### Results for magnesium vacancies in crystals that contain nitrogen: maximum shift of a host atom, gap between filled and empty levels, outward shift of the neighbours and maximum atomic spin moment

The table below lists the maximum shift of a host atom, gap between filled and empty levels, outward shift of the neighbours and maximum atomic spin moment of 7 magnesium vacancies in crystals that contain nitrogen, all of which I calculated with PBEsol in VASP 6.6.1.

```
crystal     crystal structure                                      defect  max. shift of a host atom (Å)  gap between filled and empty levels (eV)  mean outward shift of neighbours (Å)  max. spin moment of an atom (μB)
MgGeN2                   P3m1                Mg vacancy, cell of 35 atoms                           0.07                                       0.1                                  0.00                              0.38
Mg4Si3SnN8                P-4  Mg vacancy (site 3 of 3), cell of 31 atoms                           0.12                                       0.0                                  0.12                              0.30
MgSiN2                   P3m1                Mg vacancy, cell of 35 atoms                           0.14                                       0.2                                 −0.05                              0.38
Mg2NCl                   R-3m                Mg vacancy, cell of 27 atoms                           0.16                                       0.1                                  0.16                              0.30
Mg2SiSnN4                 I-4  Mg vacancy (site 2 of 2), cell of 31 atoms                           0.20                                       0.3                                  0.20                              0.33
Mg2SiGeN4                  Pc  Mg vacancy (site 1 of 2), cell of 31 atoms                           0.25                                       0.0                                  0.17                              0.28
LiMgN                    Pnma                Mg vacancy, cell of 23 atoms                           2.27                                       0.0                                 −0.01                              0.26
```

There is a rough trend in the table. The crystals with a larger maximum shift of a host atom usually have a smaller maximum atomic spin moment. I noticed at least one case that does not fit. With 0.20 Å, the maximum shift of a host atom of the Mg vacancy in Mg2SiSnN4 is larger than the 0.12 Å of the Mg vacancy in Mg4Si3SnN8, but the maximum atomic spin moment of the Mg vacancy in Mg2SiSnN4 is larger, at 0.33 μB against 0.30 μB. The maximum shift of a host atom ranges from 0.07 Å for the Mg vacancy in MgGeN2 to 2.27 Å for the Mg vacancy in LiMgN.